# Computed elastic constant C12, elastic constant C44 and volume per atom: crystals of space group R-3m that contain sulfur

For 11 crystals of space group R-3m that contain sulfur, elastic constant C12, elastic constant C44 and volume per atom were calculated with SevenNet-0, using SevenNet.

| crystal | C12 (GPa) | C44 (GPa) | volume per atom (Å³) |
|---|---|---|---|
| Cs2Sc2SO3 | 39.4 | 8.34 | 27.61 |
| Sn2SeS | 34.2 | 33.60 | 26.43 |
| MgHgS2 | 20.6 | 0.55 | 24.83 |
| CaSnS2 | 33.5 | 31.84 | 24.80 |
| ScCuS2 | 29.2 | 2.36 | 21.90 |
| CaGeS2 | 49.6 | 40.15 | 21.80 |
| HfSnS4 | 70.1 | 27.33 | 21.14 |
| Zr3HfS8 | 103.5 | 43.49 | 20.43 |
| Zn2SeS | 63.7 | 26.49 | 18.01 |
| Mg6ZnS7 | 52.2 | 29.38 | 17.65 |
| Rb2ZnSeSO6 | 65.9 | 11.26 | 15.90 |

Zr3HfS8 has the highest elastic constant C12 in the table, 103.5 GPa, and MgHgS2 the lowest, 20.6 GPa. A lower elastic constant C12 is mostly found in crystals whose volume per atom is larger. Cs2Sc2SO3 does not fit this trend. Its volume per atom is larger than that of ScCuS2 (27.61 Å³ against 21.90 Å³), yet its elastic constant C12 is higher (39.4 GPa against 29.2 GPa). HfSnS4 is also an exception. Its volume per atom is larger than that of Mg6ZnS7 (21.14 Å³ against 17.65 Å³), yet its elastic constant C12 is higher (70.1 GPa against 52.2 GPa).